Table of density and formation energy for crystals that contain sulfur

The table lists the density and formation energy of 8 crystals that contain sulfur, calculated with PBEsol in VASP 6.6.1.

```
crystal	density (g/cm³)	formation energy (eV/atom)
Li3TaSe3S (R3m)	3.35	-1.018
GaTlSeS (R3m)	7.21	-0.451
ZnHgS2O8 (Pm)	5.29	-1.294
Pb3SeS2 (I4/mmm)	7.95	-0.540
HfS2 (fluorite)	6.95	-1.292
GeSeS (I2_12_12_1)	4.04	-0.276
K2Hg3Ge2S8 (C2)	4.64	-0.557
BeCu2S2 (I4/mmm)	4.75	0.208
```

In this set, knowing the formation energy gives no useful indication of the density.